The table below lists density of states near the Fermi level and work function for 10 sheets that contain sulfur, all calculated with PBE in SIESTA. The crystal structures were relaxed beforehand with PBE+D3(BJ).

\begin{tabular}{lrrr}
\hline
crystal & form & DOS within 0.2 eV of the Fermi level (states/eV per atom) & work function (eV) \\
\hline
NbS2 & 2 layers & 0.86 & 6.1 \\
TaS2 & 4 layers & 0.74 & 6.0 \\
ZrMoS4 & single layer & 0.59 & 6.1 \\
NbMoS4 & 2 layers & 0.52 & 6.1 \\
TaNbSe2S2 & 2 layers & 0.51 & 5.0 \\
VSnSeS3 & 2 layers & 0.47 & 5.7 \\
HfVS4 & single layer & 0.47 & 5.9 \\
HfNb3S8 & single layer & 0.42 & 5.4 \\
NbWS4 & single layer & 0.36 & 5.8 \\
ZrHfNbS6 & 2 layers & 0.34 & 5.5 \\
\hline
\end{tabular}

On the whole, crystals with a larger work function also have a higher density of states near the Fermi level, though not every pair follows this. NbWS4 and TaNbSe2S2 don't fit this. The work function of NbWS4 is larger (5.8 eV vs. 5.0 eV), but its density of states near the Fermi level of 0.36 states/eV per atom is lower than the 0.51 states/eV per atom of TaNbSe2S2.